UPET was used to calculate the volume per atom and formation energy of 17 crystals that contain tellurium with PET-OMAD-S, and the results were entered in the table. The column of mean atomic masses was obtained from the formulas, not from the calculations.

```
crystal       structure  volume per atom (Å³)  mean atomic mass (u)  formation energy (eV/atom)
Li3NbTe2S2         Cmm2                 30.49                  54.1                     -0.8724
Zn7CdTeSe3S4         Pm                 22.10                  66.4                     -0.6604
Mg3Te2Se           P3m1                 30.81                  67.8                     -0.9368
Ge4Te2SeS          C2/m                 22.92                  82.1                     -0.1551
MgCd3Te2S2         P3m1                 28.68                  85.1                     -0.6468
NaSc2CuTe4       P4/mmm                 24.68                  85.9                     -0.7809
NaAgTe           P4/nmm                 24.90                  86.2                     -0.5104
Zn5Te3Se2         I-4m2                 25.69                  86.8                     -0.4914
CaMgTe4          P2_1/c                 31.41                  95.8                     -0.7733
MgZnCdTe3        P6_3mc                 31.83                  97.5                     -0.5176
Sn8TeSe7           C2/m                 26.88                 101.9                     -0.4205
Zn2Cd2Te3Se         R3m                 29.53                 102.2                     -0.4302
Cd5Te3Se2           R3m                 31.74                 110.3                     -0.4367
LiHgTe             Pnma                 23.20                 111.7                     -0.4462
GaInAg2Te4         Fmm2                 31.58                 113.8                     -0.1993
HgZnTe2            R-3m                 24.83                 130.3                     -0.1136
ZnPb4TeSe4         P3m1                 28.94                 133.8                     -0.4825
```

A higher mean atomic mass mostly went together with a higher formation energy. Compared with Ge4Te2SeS, MgZnCdTe3 had a higher mean atomic mass, 97.5 u against 82.1 u, but a lower formation energy, -0.5176 eV/atom against -0.1551 eV/atom, contrary to the tendency. The highest formation energy was calculated for HgZnTe2, at -0.1136 eV/atom, and the lowest formation energy for Mg3Te2Se, at -0.9368 eV/atom.